The mean nearest-neighbour distance, ionisation energy and electron affinity of 9 films that contain oxygen are given in the table below. None of these values is measured: each was calculated with PBEsol in Quantum ESPRESSO 7.5.

<table>
<tr><th>crystal</th><th>crystal structure</th><th>film</th><th>mean nearest-neighbour distance (Å)</th><th>ionisation energy (eV)</th><th>electron affinity (eV)</th></tr>
<tr><td>SnO2(100)</td><td>rutile</td><td>4.8 Å</td><td>2.019</td><td>8.04</td><td>6.255</td></tr>
<tr><td>SiGeO4(100)</td><td>Pmn2_1</td><td>7.0 Å</td><td>1.762</td><td>6.96</td><td>5.897</td></tr>
<tr><td>SrSb2O6(10-11)</td><td>P-31m</td><td>10.5 Å</td><td>2.034</td><td>6.93</td><td>4.736</td></tr>
<tr><td>TiO2(001)</td><td>P4_2/mnm</td><td>5.9 Å</td><td>1.787</td><td>6.86</td><td>4.081</td></tr>
<tr><td>Sc2HfGeO7(010)</td><td>Cm</td><td>13.2 Å</td><td>1.879</td><td>6.78</td><td>2.856</td></tr>
<tr><td>Si3SeO5(110)</td><td>–</td><td>11 Å, Se at the surface</td><td>1.672</td><td>6.48</td><td>3.975</td></tr>
<tr><td>CdTiO3(10-11)</td><td>R-3</td><td>13.0 Å</td><td>1.920</td><td>6.26</td><td>3.523</td></tr>
<tr><td>RhAgO2(10-10)</td><td>P6_3/mmc</td><td>10.6 Å</td><td>2.025</td><td>4.74</td><td>4.681</td></tr>
<tr><td>RbNaLi2O2(100)</td><td>Pmn2_1</td><td>5.2 Å</td><td>1.971</td><td>2.74</td><td>1.301</td></tr>
</table>

In most cases a larger electron affinity goes with a higher ionisation energy. One exception concerns RhAgO2(10-10) and Sc2HfGeO7(010). The electron affinity is larger for RhAgO2(10-10) (4.681 eV) than for Sc2HfGeO7(010) (2.856 eV), while the ionisation energy of RhAgO2(10-10), at 4.74 eV, is lower than that of Sc2HfGeO7(010), at 6.78 eV. The electron affinity is largest for SnO2(100), at 6.255 eV, and smallest for RbNaLi2O2(100), at 1.301 eV. SrSb2O6(10-11) and RhAgO2(10-10) have almost the same electron affinity (4.736 eV and 4.681 eV), but their ionisation energy differs clearly, at 6.93 eV and 4.74 eV.